Density of states near the Fermi level, surface energy and work function computed for a set of films with (110) faces

The density of states near the Fermi level, surface energy and work function of 7 films with (110) faces were computed at the PBEsol level with the unnamed code. The table below collects the results.

```
crystal        crystal structure    film  DOS within 0.2 eV of the Fermi level (states/eV per atom)  surface energy (J/m²)  work function (eV)
NbVN2(110)                Cmc2_1  11.8 Å                                                       0.51                    3.3                2.94
CoNiPtRu(110)               P4mm   5.6 Å                                                       1.47                    2.8                5.17
TaNbRu2(110)              P4/mmm   6.4 Å                                                       0.83                    2.6                4.69
Fe5Ni4Pt(110)             P4/mmm   7.2 Å                                                       1.07                    2.6                4.84
HfTiSi4(110)                F222   8.4 Å                                                       0.59                    2.4                4.16
Pd(110)                      fcc  21.9 Å                                                       2.15                    2.1                4.92
La2Co3(110)                 Cmce   4.3 Å                                                       0.88                    1.0                2.26
```

The largest work function was found for CoNiPtRu(110), at 5.17 eV. The smallest work function belonged to La2Co3(110), at 2.26 eV. Crystals with a higher density of states near the Fermi level mostly had a larger work function as well. La2Co3(110) and HfTiSi4(110) did not follow this tendency. La2Co3(110) had the higher density of states near the Fermi level of the two (0.88 states/eV per atom against 0.59 states/eV per atom), but its work function of 2.26 eV was smaller than the 4.16 eV of HfTiSi4(110).